Here I collect 9 crystals of space group I-4 that contain oxygen together with their effective electron mass and effective hole mass. All values come from my own r2SCAN calculations in VASP.

```
crystal     electron mass (mₑ)  hole mass (mₑ)
ZrHfTi2O8                 5.07            1.75
Sc2TaVO8                  3.40            2.24
LaScTa2O8                 3.08            1.77
Zr2HfTiO8                 2.75            1.67
VBO4                      2.72            2.47
YHf2TaO8                  1.91            1.88
ScHf2TaO8                 1.77            1.75
BaMgZrHfO6                1.13            1.30
AlPO4                     0.56            4.05
```

I find the largest effective electron mass for ZrHfTi2O8, at 5.07 mₑ, and the smallest for AlPO4, at 0.56 mₑ. A plot of effective electron mass against effective hole mass for these crystals would show no clear trend.